The table below gives the volume per atom and density of 12 crystals of space group P4/nbm, calculated with MACE-MPA-0 in MACE. The mean atomic mass comes from the formula of each crystal rather than from the calculations.

```
crystal,volume per atom (Å³),density (g/cm³),mean atomic mass (u)
PtBi4,29.0,11.8,206.20
PtSn4,24.7,9.0,133.98
ZrHfSe4,24.2,6.7,97.60
PtSi4,15.3,6.7,61.48
LaAl2BiO6,11.2,7.4,49.78
ZrTiO4,10.9,5.1,33.85
NiPdB,10.5,9.2,58.64
LaScAl2O6,10.5,5.3,33.38
LaTiAl2O6,10.4,5.4,33.67
SnCO4,9.3,5.8,32.45
GeCO4,8.2,5.0,24.77
SiCO4,7.0,4.1,17.35
```

On the whole, the volume per atom and the mean atomic mass rise together: a larger volume per atom mostly goes with a higher mean atomic mass. The trend does not hold for ZrTiO4 and NiPdB. Although ZrTiO4 has a larger volume per atom (10.9 Å³ versus 10.5 Å³), its mean atomic mass is lower, at 33.85 u compared with 58.64 u. Of the crystals listed, 3 contain platinum. Their mean volume per atom is 23.0 Å³, compared with 11.4 Å³ for the others. In the series SiCO4 7.0 Å³, GeCO4 8.2 Å³, SnCO4 9.3 Å³, only one element changes, moving down its group, and the volume per atom rises at each step. Among these crystals, PtBi4 has the largest volume per atom (29.0 Å³) and SiCO4 the smallest (7.0 Å³).